**Maximum zone-centre phonon frequency without LO shift and band gap for crystals that contain tin**

This table lists maximum zone-centre phonon frequency without LO shift and band gap for 7 crystals that contain tin. All values were calculated with revPBE in GPAW.

| crystal | structure | max. phonon at Γ, no LO shift (cm⁻¹) | band gap (eV) |
|---|---|---|---|
| Mg4GeSn | P4/mmm | 293 | 0.000 |
| Si7Sn | P-43m | 468 | 0.280 |
| HfNiSn | half-Heusler | 218 | 0.382 |
| ZrNiSn | half-Heusler | 218 | 0.500 |
| SnO2 | P4_2/nmc | 680 | 0.795 |
| SnO2 | fluorite | 502 | 0.000 |
| GeSn | zinc blende | 214 | 0.000 |

The maximum zone-centre phonon frequency without LO shift does not follow the band gap in any clear way here.

Measured band gaps are usually larger than those from revPBE.